The table below lists the work function and density of states near the Fermi level of 10 films with (110) faces. I calculate all values with r2SCAN in GPAW. Before these calculations, PBEsol serves to relax the crystal structures.

| crystal | crystal structure | film | work function (eV) | DOS within 0.2 eV of the Fermi level (states/eV per atom) |
|---|---|---|---|---|
| NbC(110) | zinc blende | 6.8 Å | 3.93 | 0.23 |
| HfTiCN(110) | P4/mmm | 6.7 Å | 2.98 | 0.25 |
| Au(110) | bcc | 11.5 Å | 5.08 | 0.29 |
| MgAg(110) | CsCl type | 13.9 Å | 4.10 | 0.34 |
| In6CuAg(110) | C2/m | 11.7 Å | 4.09 | 0.39 |
| HfRu(110) | CsCl type | 11.3 Å | 4.42 | 0.54 |
| WSiGe(110) | I4mm | 11.5 Å | 4.29 | 0.55 |
| TiCoCu2(110) | P4mm | 4.3 Å | 4.53 | 0.60 |
| CuTe(110) | rock salt | 7.6 Å | 4.87 | 0.61 |
| BaHg(110) | CsCl type | 17.3 Å | 2.53 | 0.82 |

The work function ranges from 2.53 eV for BaHg(110) up to 5.08 eV for Au(110). The density of states near the Fermi level tells you little about the work function here. The two show no clear link in this table.